Exercise: comparing band gaps across crystals of space group R3m

Using PBE+D3(BJ) as implemented in GPAW 26.7.0, the band gaps were calculated for 10 crystals of space group R3m. The results are shown below. Unlike the other columns, the mean atomic mass comes straight from the formula and not from the calculations. Keep in mind that PBE+D3(BJ) tends to give band gaps smaller than those measured. It is worth remembering that calculations like these do not show which of the crystals can be made. Some exist only on paper.

| crystal | mean atomic mass (u) | band gap (eV) |
|---|---|---|
| HgPCl | 89.00 | 0.000 |
| HgCdSe2 | 117.74 | 0.000 |
| TaTeSe | 129.17 | 0.000 |
| In2TeSeS | 93.65 | 0.000 |
| TaTeS | 113.54 | 0.000 |
| AgBiAsCl | 106.81 | 0.451 |
| Zn2TeSe | 84.33 | 0.605 |
| BiSbTeSeS | 113.87 | 0.720 |
| BiSbTeS2 | 104.49 | 0.890 |
| YAgTeSe | 100.84 | 1.050 |

Comparing the mean atomic mass and the band gap column, we find no clear trend between them. The 3 crystals that contain bismuth have a mean band gap of 0.687 eV. The others have a mean of 0.236 eV.